### Formation energy and mean nearest-neighbour distance of crystals of three elements

We calculated the formation energy and mean nearest-neighbour distance of 9 crystals of three elements at the r2SCAN level with VASP. The values are listed in the table below. The mean atomic mass requires no calculation, being determined by the composition of each crystal.

```
crystal    structure  formation energy (eV/atom)  mean atomic mass (u)  mean nearest-neighbour distance (Å)
AlMo4C3     P6_3/mmc                       -0.04                    56                                 2.21
NbAl10W         P312                       -0.22                    46                                 2.75
In7Sb2As5        R3m                       -0.33                   102                                 2.68
Pt6SiSn2         P-6                       -0.42                   160                                 2.52
VInO4           P2/c                       -2.26                    38                                 1.84
NaAsF6           R-3                       -2.55                    26                                 1.81
Ca2Cr2O5      P4/mmm                       -2.62                    29                                 2.05
SrMg2O3         Immm                       -2.96                    31                                 2.12
NaGaF4          Cmcm                       -2.97                    28                                 1.96
```

The mean nearest-neighbour distance and the mean atomic mass are positively correlated in this set, in that a larger mean nearest-neighbour distance usually goes together with a higher mean atomic mass. NbAl10W and Pt6SiSn2 provide a counterexample. The mean nearest-neighbour distance of NbAl10W is larger (2.75 Å against 2.52 Å), but the mean atomic mass of NbAl10W is lower (46 u against 160 u). Another such case involves Ca2Cr2O5 and VInO4. Here Ca2Cr2O5 has the larger mean nearest-neighbour distance (2.05 Å versus 1.84 Å), whereas its mean atomic mass (29 u) is lower than that of VInO4 (38 u). Across the table, the mean nearest-neighbour distance is largest for NbAl10W (2.75 Å) and smallest for NaAsF6 (1.81 Å).